### Computed gap between filled and empty levels and maximum shift of a host atom for a set of point defects in crystals that contain gallium

For each of 9 point defects in crystals that contain gallium, the gap between filled and empty levels and maximum shift of a host atom were calculated using HSE06 as implemented in the unnamed plane-wave code, and the results are collected in the following table.

```
crystal      crystal structure                                             defect  gap between filled and empty levels (eV)  max. shift of a host atom (Å)
AlGa3In3Sb7                R3m                   H interstitial, cell of 43 atoms                                      0.00                          0.557
AlGa6P4N3                  R3m  Al-on-Ga antisite (site 2 of 6), cell of 42 atoms                                      0.00                          0.009
Ga2SeS2                 I4_1md                       Ga vacancy, cell of 39 atoms                                      1.70                          1.091
GaAlAs2                  I-42d                Ga-on-Al antisite, cell of 40 atoms                                      1.99                          0.003
MgGaInTe4                  I-4                Ga-on-In antisite, cell of 35 atoms                                      2.16                          0.157
Ga2Se2S                   Imm2                 Se-on-S antisite, cell of 45 atoms                                      2.23                          0.052
Ga2Se3                  I4_1md         Se vacancy (3-fold site), cell of 39 atoms                                      2.37                          1.064
ScZn3GaO6                  R3m          O vacancy (site 1 of 6), cell of 32 atoms                                      2.95                          0.117
Ga4CdO7                   C2/c                   O interstitial, cell of 25 atoms                                      3.70                          0.642
```

We find no consistent trend linking the gap between filled and empty levels to the maximum shift of a host atom among the entries listed. The mean maximum shift of a host atom is 0.736 Å for the 3 crystals that contain selenium and 0.248 Å for those that do not.